**The formation energy and density of states near the Fermi level of crystals that contain gallium**

Calculations with r2SCAN+D3(BJ) in VASP 6.6.1 supplied the formation energy and density of states near the Fermi level for the 9 crystals that contain gallium listed here.

| crystal | formation energy (eV/atom) | DOS within 0.2 eV of the Fermi level (states/eV per atom) |
|---|---|---|
| GaBSbN (P-6m2) | 0.5966 | 0.06 |
| ZnGa2GeO6 (P-6m2) | −1.7173 | 0.06 |
| GaSe (I4/mmm) | −0.4491 | 0.10 |
| Ga2B2PN3 (P3m1) | −0.1494 | 0.24 |
| GaAgSeS (P-6m2) | −0.1663 | 0.39 |
| GaIn2SeS3 (P3m1) | −0.6577 | 0.42 |
| Ga2CdPb2 (Cmmm) | 0.1983 | 0.45 |
| GaAuS2 (P3m1) | −0.1723 | 0.49 |
| GaHgSeS (R3m) | −0.2203 | 0.54 |

Of all the entries, GaBSbN shows the highest formation energy and ZnGa2GeO6 the lowest: 0.5966 eV/atom against −1.7173 eV/atom. Within this set, density of states near the Fermi level and formation energy vary without an evident link.